For 10 films with (0001) faces, we calculated the mean nearest-neighbour distance and surface energy with PET-OMat-S+D3(BJ), using UPET 0.3.1. The results are collected in the table.

```
crystal         crystal structure    film  mean nearest-neighbour distance (Å)  surface energy (J/m²)
B6As(0001)                   R-3m   7.9 Å                                 1.74                  3.327
Si3N4(0001)                P6_3/m   4.4 Å                                 1.67                  3.186
Ge3N4(0001)                P6_3/m   4.6 Å                                 1.80                  2.280
Al2O3(0001)                  R-3c   4.4 Å                                 1.75                  2.141
Rh2O3(0001)                  R-3c   7.0 Å                                 1.97                  1.643
Lu2O3(0001)                 P-3m1   5.8 Å                                 2.22                  1.072
Gd2O3(0001)                 P-3m1  11.7 Å                                 2.31                  1.064
Sc2O3(0001)                 P-3m1  11.1 Å                                 2.11                  0.831
CaMg2Bi2(0001)              P-3m1  22.8 Å                                 2.96                  0.703
LaCl3(0001)                P6_3/m   8.7 Å                                 2.80                  0.461
```

The largest mean nearest-neighbour distance in the table belongs to CaMg2Bi2(0001) and the smallest mean nearest-neighbour distance to Si3N4(0001). In most cases, the crystals whose surface energy is higher are those whose mean nearest-neighbour distance is smaller. One exception is B6As(0001), whose surface energy of 3.327 J/m² is higher than the 3.186 J/m² of Si3N4(0001), whilst its mean nearest-neighbour distance, 1.74 Å, is larger than 1.67 Å.